We computed the change in volume per atom and distance to the site's neighbours of 11 gallium-doped crystals that contain arsenic at the PET-OMAD-S level in UPET 0.3.1, and the table gathers the values.

| crystal | crystal structure | defect | change in volume (%) | mean distance to neighbours (Å) |
|---|---|---|---|---|
| Cd2AsP3 | C2 | Ga-doped, cell of 24 atoms | -1.795 | 2.50 |
| In3SbAs2 | Cm | Ga-doped, cell of 24 atoms | -1.680 | 2.58 |
| InMo6As | Pm-3 | Ga-doped, cell of 32 atoms | -1.103 | 2.74 |
| Zn2Ni2SbAs | P4mm | Ga-doped, cell of 24 atoms | -0.303 | 2.65 |
| Ti4AlAsC2 | P-6m2 | Ga-doped, cell of 32 atoms | -0.251 | 2.97 |
| CdGeAs2 | I-42d | Ga-doped, cell of 32 atoms | -0.192 | 2.44 |
| Al3InAs3P | Pm | Ga-doped, cell of 32 atoms | -0.034 | 2.44 |
| AlAs | Cmc2_1 | Ga-doped, −1% biaxial strain in the (10-10) plane, cell of 32 atoms | -0.024 | 2.45 |
| Ti4As3 | I-43d | Ga-doped, cell of 28 atoms | 0.029 | 2.66 |
| LaIr2As2 | P4/nmm | Ga-doped, cell of 30 atoms | 0.188 | 2.56 |
| TaSiAs | P4/nmm | Ga-doped, cell of 24 atoms | 0.460 | 2.58 |

We find no clear relation between the change in volume per atom and the distance to the site's neighbours in this table. The change in volume per atom is largest for Ga-doped TaSiAs (0.460 %) and smallest for Ga-doped Cd2AsP3 (-1.795 %).